## Table of Fermi velocity and density of states near the Fermi level for crystals of two elements

Calculated values (PBE+SOC, FLEUR MaX-R8.1) of the Fermi velocity and density of states near the Fermi level for 9 crystals of two elements follow. Structures had been relaxed with PBEsol before these calculations. The mean atomic mass is not a calculated result. It follows from the formula.

```
crystal,structure,mean Fermi velocity (×10⁵ m/s),mean atomic mass (u),DOS within 0.2 eV of the Fermi level (states/eV per atom)
ZnCd,Fd-3m,15.3,89,0.4
LuS,rock salt,9.4,104,0.4
NbC,rock salt,8.1,52,0.4
MgPt,WC type,7.8,110,0.5
LaS,rock salt,7.0,85,0.6
PdTe,NiAs type,5.6,117,0.5
NbAl,P-3m1,4.0,60,0.7
Ti3W,P2/m,2.2,82,1.4
TaAg3,Cu3Au type,1.9,126,1.6
```

Crystals with a higher density of states near the Fermi level mostly have a lower Fermi velocity. The tendency fails for LaS and PdTe. Although LaS has the higher density of states near the Fermi level (0.6 states/eV per atom against 0.5 states/eV per atom), its Fermi velocity is higher (7.0 ×10⁵ m/s against 5.6 ×10⁵ m/s).